# Table of minimum optical phonon frequency and lattice parameter a for crystals of space group P-6 that contain germanium

Listed below are 11 crystals of space group P-6 that contain germanium with their minimum optical phonon frequency and lattice parameter a. All values were computed with SevenNet-l3i5 using SevenNet.

\begin{tabular}{lrr}
\hline
crystal & min. optical phonon at Γ (cm⁻¹) & a (Å) \\
\hline
Ge3Sn3N8 & -40.51 & 8.5521 \\
Zr3Co3Si2Ge & 96.25 & 6.4220 \\
Zr3Co3SiGe2 & 92.47 & 6.3946 \\
Hf3Co3Si2Ge & 74.60 & 6.3720 \\
Hf3Co3SiGe2 & 73.58 & 6.3402 \\
Nb3Co3Si2Ge & 112.67 & 6.2309 \\
Ni2Pd2SiGe & 39.50 & 6.1837 \\
Ni3Pd3Si2Ge & 90.73 & 6.1557 \\
Ta3Co3SiGe2 & 73.31 & 6.1208 \\
Ti3Co3SiGe2 & 87.95 & 6.1027 \\
Mn3Ni3GeP2 & 130.17 & 5.9574 \\
\hline
\end{tabular}

Of the crystals listed, Mn3Ni3GeP2 has the highest minimum optical phonon frequency (130.17 cm⁻¹) and Ge3Sn3N8 the lowest (-40.51 cm⁻¹). Within this set, the lattice parameter a gives no useful indication of the minimum optical phonon frequency. The lattice parameter a of Nb3Co3Si2Ge, 6.2309 Å, is close to that of Ni2Pd2SiGe, 6.1837 Å. Their minimum optical phonon frequency differs markedly, 112.67 cm⁻¹ against 39.50 cm⁻¹. In the table of phonon frequencies, negative values denote imaginary frequencies. An imaginary frequency indicates that the structure is not stable in this form.